The table below lists the change in volume per atom and distance to the site's neighbours of 9 point defects in crystals that contain molybdenum. All values were calculated with PET-OMat-S+D3(BJ) using UPET.

| crystal | crystal structure | defect | change in volume (%) | mean distance to neighbours (Å) |
|---|---|---|---|---|
| W3MoTe2Se6 | Pmm2 | As-doped, cell of 24 atoms | -0.4 | 2.5688 |
| WMo3Se7S | P3m1 | Br-doped, cell of 36 atoms | 0.2 | 2.5888 |
| Mo2Se3S | P3m1 | P-doped, cell of 24 atoms | -0.6 | 2.4397 |
| WMo3TeS7 | P3m1 | Sc-doped, cell of 36 atoms | 0.6 | 2.6635 |
| Mo4Te2SeS5 | P3m1 | 25% Bi | 6.9 | 2.7117 |
| W3MoSe8 | Pmm2 | P-doped, cell of 24 atoms | -0.9 | 2.4469 |
| Mo4Te3S5 | Cm | 12.5% Sc | 0.7 | 2.5986 |
| WMoS4 | P-6m2 | Re-doped, −1% biaxial strain in the (0001) plane, cell of 24 atoms | 0.4 | 2.3840 |
| Mo2TeSe2S | P3m1 | 25% Sb | 5.5 | 2.9524 |

A tendency is seen for the distance to the site's neighbours to increase with the change in volume per atom: crystals with a larger change in volume per atom mostly show a larger distance to the site's neighbours. The tendency does not hold for Re-doped WMoS4 and As-doped W3MoTe2Se6. Here Re-doped WMoS4 has the larger change in volume per atom (0.4 %, against -0.4 % for As-doped W3MoTe2Se6), but its distance to the site's neighbours, 2.3840 Å, is smaller than the 2.5688 Å found for As-doped W3MoTe2Se6.